The table below lists the net spin moment per atom, degree of spin polarisation near the Fermi level and density of states near the Fermi level of 13 crystals that contain vanadium, which we calculate with PBE in CP2K 2026.2. We relax the crystal structures with PBE+D3(BJ) before these calculations. The mean atomic mass is not a calculated result. It follows from the formula.

```
crystal    structure  net moment per atom (μB)  mean atomic mass (u)  degree of spin polarisation (%)  DOS within 0.2 eV of the Fermi level (states/eV per atom)
VMoSe4         P-6m2                      0.15                 77.13                             35.4                                                        0.2
VMoSeS3         P3m1                      0.13                 53.67                             50.8                                                        0.3
VSn2Se6        P-3m1                      0.13                 84.69                             68.7                                                        0.4
ZrVSe2S2        P3m1                      0.18                 60.70                             64.4                                                        0.4
NbVSnS6           Cm                      0.13                 50.55                             22.6                                                        0.4
HfVS4           P2/m                      0.17                 59.61                             89.6                                                        0.4
HfVSe4          C2/m                      0.19                 90.89                             70.5                                                        0.4
HfVTe2Se2         Pm                      0.23                107.10                             60.3                                                        0.5
VBiAs2Cl2         Pm                      0.31                 80.11                             20.5                                                        0.5
ZrVS4           P2/m                      0.17                 45.07                             86.7                                                        0.5
V2AsPS6           Cm                      0.40                 40.01                             99.9                                                        0.5
TaVSe4         P-6m2                      0.16                 91.30                              9.8                                                        0.5
VBi2SbI2       P-6m2                      0.43                140.74                              5.9                                                        0.8
```

Crystals with a larger net spin moment per atom mostly have a higher density of states near the Fermi level as well. The tendency does not hold for HfVSe4 and TaVSe4. With 0.19 μB against 0.16 μB, HfVSe4 has the larger net spin moment per atom, yet its density of states near the Fermi level (0.4 states/eV per atom) is lower than that of TaVSe4 (0.5 states/eV per atom).

Keep in mind that the calculations do not tell us which of these crystals can be made. Some of them exist only on paper.